# Results for crystals that contain silver: band gap, volume per atom and density

Below are calculated values for 6 crystals that contain silver. The table gives the band gap, volume per atom and density, computed with SCAN0 in VASP. Unlike the other columns, the mean atomic mass was not calculated. It is taken from the formula.

```
crystal	structure	band gap (eV)	mean atomic mass (u)	volume per atom (Å³)	density (g/cm³)
Li2AgPSe4	I-42m	3.35	58.58	22.8	4.3
Cu2AgPSe4	I-42m	2.40	72.73	21.5	5.6
LiAgS	half-Heusler	2.27	48.96	17.5	4.7
LiAgTe	half-Heusler	2.02	80.80	22.4	6.0
LiAgSe	half-Heusler	1.75	64.59	19.3	5.6
AgAu2PSe4	I-42m	1.18	106.08	24.0	7.4
```

Of all crystals in the table, Li2AgPSe4 has the largest band gap and AgAu2PSe4 the smallest. As a tendency, the band gap is smaller in crystals whose density is higher. Cu2AgPSe4 and LiAgS break the tendency. With 5.6 g/cm³, Cu2AgPSe4 has a higher density than LiAgS, which has 4.7 g/cm³. Yet the band gap of Cu2AgPSe4, 2.40 eV, is larger than that of LiAgS, 2.27 eV. Down the group, the band gap changes direction along the way: LiAgS 2.27 eV, LiAgSe 1.75 eV, LiAgTe 2.02 eV.